Table of density, mean nearest-neighbour distance, formation energy and band gap for crystals that contain tantalum

We calculated the density, mean nearest-neighbour distance, formation energy and band gap of 10 crystals that contain tantalum. The method was HSE06, and the program was VASP.

| crystal | density (g/cm³) | mean nearest-neighbour distance (Å) | formation energy (eV/atom) | band gap (eV) |
|---|---|---|---|---|
| TaP (rock salt) | 11.1 | 2.5087 | -0.478 | 0.00 |
| Ta3MoC4 (Pm-3m) | 13.2 | 2.2100 | -0.489 | 0.00 |
| TaPt (CsCl type) | 18.7 | 2.7911 | -0.344 | 0.00 |
| Ta3WC4 (Pm-3m) | 14.9 | 2.2100 | -0.457 | 0.00 |
| TaSn (zinc blende) | 8.0 | 2.7183 | 1.673 | 0.00 |
| TaVBi2O8 (I-4m2) | 7.2 | 1.8783 | -2.072 | 4.08 |
| Ta3NbGa4O16 (C2) | 7.6 | 1.9241 | -2.539 | 4.99 |
| TaNbIn2O8 (P2) | 7.2 | 1.9539 | -2.436 | 5.02 |
| Ba2LaTaO6 (C2/m) | 7.1 | 2.1756 | -3.244 | 5.10 |
| TaInO4 (P2/c) | 8.2 | 1.9615 | -2.482 | 5.30 |

Crystals with a higher formation energy mostly have a smaller band gap. There are exceptions. Compare TaNbIn2O8 and Ta3NbGa4O16: formation energy -2.436 eV/atom and -2.539 eV/atom, band gap 5.02 eV and 4.99 eV. Here the crystal with the higher formation energy has the larger band gap, against the trend. The band gap averages 4.90 eV over the 5 crystals that contain oxygen. Over the other crystals it averages 0.00 eV.